Computed minimum optical phonon frequency, lattice parameter a, elastic constant C12 and effective electron mass for a set of crystals of space group P-3m1

Listed below are 6 crystals of space group P-3m1 together with their minimum optical phonon frequency, lattice parameter a, elastic constant C12 and effective electron mass. Each value comes from a calculation with optB88-vdW in CP2K 2026.2.

| crystal | min. optical phonon at Γ (cm⁻¹) | a (Å) | C12 (GPa) | electron mass (mₑ) |
|---|---|---|---|---|
| Hf2CN4 | 115.2 | 3.508 | 154 | 1.0 |
| SrCa2As2 | 95.9 | 4.810 | 31 | 0.7 |
| PtSnS4 | 31.5 | 3.668 | 44 | 0.4 |
| HfSnS4 | 22.6 | 3.689 | 30 | 0.5 |
| Ge3I4Br2 | -26.9 | 4.236 | 13 | 0.5 |
| HfTiS4 | -59.8 | 3.536 | 30 | 0.8 |

At the upper end of the elastic constant C12 values is Hf2CN4, with 154 GPa. At the lower end is Ge3I4Br2, with 13 GPa. The minimum optical phonon frequency and the elastic constant C12 mostly move in the same direction. A crystal with a higher minimum optical phonon frequency usually also has a higher elastic constant C12. Compare SrCa2As2 and PtSnS4: the minimum optical phonon frequency is higher for SrCa2As2 (95.9 cm⁻¹ as opposed to 31.5 cm⁻¹), yet the elastic constant C12 of SrCa2As2 is lower, at 31 GPa against 44 GPa. The phonon table lists imaginary frequencies as negative numbers. A structure with one or more of them is not stable in the form shown.